## Reading a table of crystals that contain aluminium: density and mean nearest-neighbour distance

The density and mean nearest-neighbour distance of 6 crystals that contain aluminium appear in the table that follows. They come from calculations with MACE-MPA-0, carried out in MACE 0.3.16. The mean atomic mass listed here is fixed by the formula and is not part of the computed data.

| crystal | structure | mean atomic mass (u) | density (g/cm³) | mean nearest-neighbour distance (Å) |
|---|---|---|---|---|
| Ta2NbAl6 | C222 | 68.5 | 6.8 | 2.722 |
| YAlO3 | Pnma | 32.8 | 5.2 | 1.992 |
| Al2BiAs | P3m1 | 84.5 | 5.0 | 2.565 |
| YAlGa2N4 | Pm | 38.9 | 5.0 | 1.960 |
| AlGaIn2As2P2 | P1 | 67.3 | 4.5 | 2.462 |
| AlGaAsP | Pm | 50.7 | 3.8 | 2.405 |

Looking down the mean nearest-neighbour distance column, the values run from 1.960 Å for YAlGa2N4 up to 2.722 Å for Ta2NbAl6. Crystals with a larger mean nearest-neighbour distance tend, on the whole, to have a higher mean atomic mass as well. Compare Ta2NbAl6 with Al2BiAs: Ta2NbAl6 has the larger mean nearest-neighbour distance, 2.722 Å as against 2.565 Å, and yet its mean atomic mass (68.5 u) is lower than that of Al2BiAs (84.5 u).